## Electron affinity and minimum direct gap of films with (100) faces

For each of 11 films with (100) faces, the workflow calculated the electron affinity and minimum direct gap with PBE, using Quantum ESPRESSO 7.5. The results are collected in the following table.

```
crystal         crystal structure                    film  electron affinity (eV)  minimum direct gap (eV)
AuPS4(100)                    I-4                  16.4 Å                   5.433                    0.251
Zr3Sn2O10(100)                  –  9 Å, Sn at the surface                   5.208                    0.816
GaIn2N3(100)                I-4m2                   3.4 Å                   4.323                    0.887
InAlN2(100)                Pna2_1                  11.5 Å                   4.323                    1.089
Al3Ga2As5(100)                  –  8 Å, As at the surface                   4.027                    1.168
K2S3(100)                  Cmc2_1                  11.0 Å                   3.339                    1.361
TiSiO4(100)                Pmn2_1                   7.1 Å                   4.351                    1.549
Li4AgCl5(100)              I4/mmm                   3.7 Å                   3.068                    3.330
ZrO2(100)                P4_2/mnm                   7.4 Å                   3.908                    3.641
NaTaO3(100)                  Cmcm                  14.4 Å                   3.485                    3.748
SiO2(100)                P4_2/mnm                   6.4 Å                   4.160                    4.593
```

Looking at the electron affinity column, AuPS4(100) stands at the top with 5.433 eV, whereas Li4AgCl5(100), at 3.068 eV, has the smallest electron affinity of the table. The two properties tend to move in opposite directions: where the electron affinity is larger, the minimum direct gap is usually smaller. Not every pair fits the tendency. The electron affinity of SiO2(100) (4.160 eV) is larger than that of K2S3(100) (3.339 eV), but the minimum direct gap of SiO2(100), 4.593 eV, is larger than the 1.361 eV found for K2S3(100).